# Change in volume per atom and density of states near the Fermi level of nitrogen-doped crystals that contain carbon

For each of 7 nitrogen-doped crystals that contain carbon, the following table gives the change in volume per atom and density of states near the Fermi level as calculated with r2SCAN in the unnamed code.

| crystal | crystal structure | defect | change in volume (%) | DOS within 0.4 eV of the Fermi level (states/eV per atom) |
|---|---|---|---|---|
| Sc2C | CdI2 type | N-doped, cell of 27 atoms | -1.368 | 0.76 |
| NbSiC2 | P3m1 | N-doped, cell of 36 atoms | -0.558 | 0.36 |
| Cr23C6 | Fm-3m | N-doped, cell of 29 atoms | -0.265 | 0.80 |
| Nb4PC2S | P-6m2 | N-doped, +2.4% biaxial strain in the (0001) plane, cell of 32 atoms | -0.224 | 0.38 |
| HfWGeC | R3m | N-doped, cell of 28 atoms | -0.221 | 0.34 |
| SnC | P3m1 | N-doped, cell of 24 atoms | 0.144 | 0.12 |
| Si3Ge2SnC2 | P3m1 | N-doped, cell of 32 atoms | 2.189 | 0.09 |

Crystals with a higher density of states near the Fermi level tend to have a smaller change in volume per atom. One deviation concerns N-doped Cr23C6 and N-doped Sc2C, where the density of states near the Fermi level is higher for N-doped Cr23C6 (0.80 states/eV per atom, compared with 0.76 states/eV per atom for N-doped Sc2C) but the change in volume per atom of N-doped Cr23C6 (-0.265 %) is larger than that of N-doped Sc2C (-1.368 %). With 2.189 %, N-doped Si3Ge2SnC2 shows the largest change in volume per atom in the table, while the smallest change in volume per atom, -1.368 %, belongs to N-doped Sc2C.